Using Quantum ESPRESSO 7.5 at the PBE level, we obtained the elastic constant C12, Young's modulus and mean nearest-neighbour distance of 14 crystals of two elements, as listed below.

<table>
<tr><th>crystal</th><th>structure</th><th>C12 (GPa)</th><th>Young's modulus (GPa)</th><th>mean nearest-neighbour distance (Å)</th></tr>
<tr><td>SiO2</td><td>P3_221</td><td>−1</td><td>86.9</td><td>1.626</td></tr>
<tr><td>InN</td><td>wurtzite</td><td>90</td><td>139.4</td><td>2.180</td></tr>
<tr><td>TaN</td><td>WC type</td><td>202</td><td>585.3</td><td>2.236</td></tr>
<tr><td>AlCl3</td><td>R-3c</td><td>6</td><td>71.9</td><td>2.362</td></tr>
<tr><td>OsSi</td><td>P2_13</td><td>190</td><td>213.2</td><td>2.384</td></tr>
<tr><td>WSi2</td><td>P6_422</td><td>79</td><td>363.9</td><td>2.579</td></tr>
<tr><td>TaSi2</td><td>P6_422</td><td>76</td><td>341.2</td><td>2.583</td></tr>
<tr><td>Sr2N</td><td>R-3m</td><td>22</td><td>27.9</td><td>2.611</td></tr>
<tr><td>GaSb</td><td>wurtzite</td><td>28</td><td>68.5</td><td>2.686</td></tr>
<tr><td>SrSi2</td><td>P4_332</td><td>47</td><td>76.2</td><td>2.688</td></tr>
<tr><td>MnPd</td><td>P4/mmm</td><td>84</td><td>137.0</td><td>2.717</td></tr>
<tr><td>AuBi2</td><td>fluorite</td><td>54</td><td>19.5</td><td>3.063</td></tr>
<tr><td>LaZn</td><td>CsCl type</td><td>37</td><td>65.1</td><td>3.254</td></tr>
<tr><td>LaTl3</td><td>Cu3Au type</td><td>35</td><td>51.8</td><td>3.466</td></tr>
</table>

Among the crystals listed, the highest Young's modulus is found for TaN, at 585.3 GPa, while AuBi2 has the lowest, at 19.5 GPa. Crystals with a higher Young's modulus tend to have a higher elastic constant C12 as well. One departure from this trend involves SiO2 and AuBi2: although the Young's modulus of SiO2 is higher (86.9 GPa versus 19.5 GPa), its elastic constant C12, −1 GPa, is lower than that of AuBi2, 54 GPa.